Point defects in crystals that contain mercury: distance to the site's neighbours, change in volume per atom and substitution energy

What follows are the calculated distance to the site's neighbours, change in volume per atom and substitution energy of 10 point defects in crystals that contain mercury. The method was PBEsol, and the program was VASP.

```
crystal   crystal structure                                                                 defect  mean distance to neighbours (Å)  change in volume (%)  substitution energy (eV)
Hg2SeS                 P3m1                                             Al-doped, cell of 36 atoms                           2.3107                  -0.8                     -1.55
HgPd                 P4/mmm                                             Al-doped, cell of 32 atoms                           2.8161                  -0.9                     -1.11
In2HgSe4                I-4                                             Al-doped, cell of 35 atoms                           2.4240                   0.0                     -0.75
Na4HgP2                R-3m                                             Se-doped, cell of 28 atoms                           2.5405                  -0.3                     -0.67
Cd3HgTe4              P-43m                                             Cl-doped, cell of 32 atoms                           2.9472                   0.8                      0.11
Zn2HgS3                P3m1                                             Se-doped, cell of 36 atoms                           2.5550                   0.8                      0.25
MgHgS2                  R3m   Tl-doped, +1.5% biaxial strain in the (0001) plane, cell of 28 atoms                           2.6694                   1.0                      0.53
MgHgSe2              P6_3mc                                             Te-doped, cell of 32 atoms                           2.7481                   1.4                      0.68
Hg4Te3S               I-42m                                              P-doped, cell of 32 atoms                           2.4634                  -0.6                      0.83
HgS                  P6_3mc  Bi-doped, +0.75% biaxial strain in the (0001) plane, cell of 32 atoms                           2.7823                   2.1                      1.61
```

At the top of the substitution energy scale sits Bi-doped HgS, with 1.61 eV. At the bottom sits Al-doped Hg2SeS, with -1.55 eV. As a rule, the change in volume per atom is larger where the substitution energy is higher. Compare P-doped Hg4Te3S with Cl-doped Cd3HgTe4. The substitution energy is 0.83 eV for P-doped Hg4Te3S and 0.11 eV for Cl-doped Cd3HgTe4. The change in volume per atom is -0.6 % for P-doped Hg4Te3S and 0.8 % for Cl-doped Cd3HgTe4. So P-doped Hg4Te3S has the higher substitution energy but the smaller change in volume per atom. The defects carry no charge. Their energies refer to atoms exchanged with the pure elements.